## On the elastic constants C44 of crystals that contain selenium

This table collects calculated values of elastic constants C44 for 9 crystals that contain selenium. The calculations used r2SCAN+D3(BJ) as implemented in VASP. The mean atomic mass in the table comes from the chemical formula, not from the calculations.

| crystal | mean atomic mass (u) | C44 (GPa) |
|---|---|---|
| Al2TeSe (R3m) | 65 | 7.62 |
| NiSe2 (P6_3mc) | 72 | 7.22 |
| ZrSe2 (CdI2 type) | 83 | 11.32 |
| CdAsSe3 (R-3) | 85 | 8.99 |
| CdSe (NiAs type) | 96 | 8.75 |
| CdSe (P6_3/mmc) | 96 | 17.99 |
| Sb4Se3 (R-3m) | 103 | 25.70 |
| HfSe2 (CdI2 type) | 112 | 10.92 |
| WSe2 (R3m) | 114 | 15.37 |

The elastic constant C44 ranges from 7.22 GPa for NiSe2 to 25.70 GPa for Sb4Se3. The elastic constant C44 broadly follows the mean atomic mass. CdSe (NiAs type) and ZrSe2 form an exception. The mean atomic mass of CdSe (NiAs type) (96 u) is higher than that of ZrSe2 (83 u). Even so, the elastic constant C44 of CdSe (NiAs type) (8.75 GPa) is lower than that of ZrSe2 (11.32 GPa). A further exception appears when HfSe2 is compared with CdSe (P6_3/mmc). Here HfSe2 shows the higher mean atomic mass (112 u against 96 u). Yet its elastic constant C44 of 10.92 GPa is lower than the 17.99 GPa found for CdSe (P6_3/mmc).